**Crystals that contain antimony: calculated minimum direct gap, density and volume per atom**

Using ABINIT, I obtained the minimum direct gap, density and volume per atom of 13 crystals that contain antimony at the PBEsol level. These calculated values are listed in the table.

```
crystal       structure  minimum direct gap (eV)  density (g/cm³)  volume per atom (Å³)
InAlSb2             R3m                      0.4            5.032                31.790
Al2GaSb3           Imm2                      0.9            4.666                29.002
B3SbO6               C2                      4.3            3.712                11.193
GaAlSb2            P3m1                      0.2            4.891                28.876
Al2GaSb3           P3m1                      0.5            4.670                28.979
AlGa2Sb2P         I-4m2                      0.5            4.740                25.746
PbSb2O6           P-31m                      2.3            6.838                14.752
Ga4SbP3          P6_3mc                      0.5            4.657                21.999
Sr2AlSbO6         Fm-3m                      2.2            5.952                11.717
Al4SbP3           P-43m                      0.5            2.980                22.467
K2BiSbF12          Cmmm                      3.2            3.749                17.630
Tl3SbS3             R3m                      1.1            7.380                26.713
NbFeSb     half-Heusler                      1.2            8.785                17.043
```

In this set, the minimum direct gap is largest for B3SbO6 and smallest for GaAlSb2, at 4.3 eV and 0.2 eV respectively. As a rule, though not without exception, a crystal with a larger volume per atom has a smaller minimum direct gap here. This does not hold for Tl3SbS3 and Ga4SbP3. Although Tl3SbS3 has the larger volume per atom (26.713 Å³ against 21.999 Å³), its minimum direct gap (1.1 eV) is larger than that of Ga4SbP3 (0.5 eV). A further exception is found for Al2GaSb3 (Imm2) and AlGa2Sb2P: Al2GaSb3 (Imm2) has the larger volume per atom (29.002 Å³ against 25.746 Å³), yet its minimum direct gap of 0.9 eV is larger than the 0.5 eV of AlGa2Sb2P.